Band gap, density of states near the Fermi level and volume per atom in crystals that contain aluminium

For 8 crystals that contain aluminium, the band gap, density of states near the Fermi level and volume per atom given below were calculated with PBEsol+SOC using VASP. The mean atomic mass is not a calculated result but follows from the chemical formula.

```
crystal,structure,mean atomic mass (u),band gap (eV),DOS within 0.2 eV of the Fermi level (states/eV per atom),volume per atom (Å³)
LaAl2,cubic Laves,64.29,0.00,0.64,21.8
YAl2,cubic Laves,47.62,0.00,0.60,19.8
LuAl2,cubic Laves,76.31,0.00,0.59,18.8
ScAl2,cubic Laves,32.97,0.00,0.61,17.8
TaAl3,I4/mmm,65.47,0.00,0.15,15.6
TiAl3,I4/mmm,32.20,0.00,0.44,15.6
VAl3,I4/mmm,32.97,0.00,0.21,14.4
NbAlC2,P-6m2,35.98,0.00,0.12,10.7
```

The largest volume per atom, 21.8 Å³, belongs to LaAl2, the smallest, 10.7 Å³, to NbAlC2. The volume per atom broadly follows the density of states near the Fermi level: crystals whose density of states near the Fermi level is higher mostly have a larger volume per atom. The tendency does not hold for ScAl2 and YAl2: the density of states near the Fermi level of ScAl2 is higher (0.61 states/eV per atom against 0.60 states/eV per atom), while its volume per atom is smaller (17.8 Å³ against 19.8 Å³). In the series ScAl2 17.8 Å³, YAl2 19.8 Å³, LaAl2 21.8 Å³, where one element moves down a group of the periodic table, the volume per atom rises at each step.